Table of extinction coefficient at 589 nm, refractive index at 589 nm and refractive index at 193 nm for crystals of three elements

In the table, 8 crystals of three elements are given with their extinction coefficient at 589 nm, refractive index at 589 nm and refractive index at 193 nm, which were obtained from mTASK calculations in VASP. The calculations were done on structures that had previously been relaxed with r2SCAN. The mean atomic mass column is obtained from the formula alone, not from the calculations.

```
crystal  structure  mean atomic mass (u)  extinction coefficient at 589 nm  refractive index at 589 nm  refractive index at 193 nm
CdGeP2       P-4m2                  61.7                              0.32                       3.025                        2.14
CdSiP2       P-4m2                  50.6                              0.16                       2.901                        2.14
ZnGeO3         R3c                  37.2                              0.00                       1.905                        2.10
CdSnP2       P-4m2                  73.3                              0.49                       3.191                        2.08
ZnSiO3         R3c                  28.3                              0.00                       1.760                        1.99
CdPbP2       P-4m2                  95.4                              1.27                       2.905                        1.97
CdHgS2      P4/mmm                  94.3                              0.20                       2.842                        1.38
CsPbI3        Cmcm                 144.2                              0.00                       1.996                        1.10
```

A tendency can be seen for the mean atomic mass to be lower in crystals whose refractive index at 193 nm is higher. CdGeP2 and ZnSiO3 go against this. Although the refractive index at 193 nm of CdGeP2 (2.14) is higher than that of ZnSiO3 (1.99), a higher mean atomic mass is obtained for CdGeP2: 61.7 u against 28.3 u. A nearly equal refractive index at 193 nm (1.99 and 1.97) does not imply a similar mean atomic mass, as is seen for ZnSiO3 and CdPbP2, with 28.3 u and 95.4 u.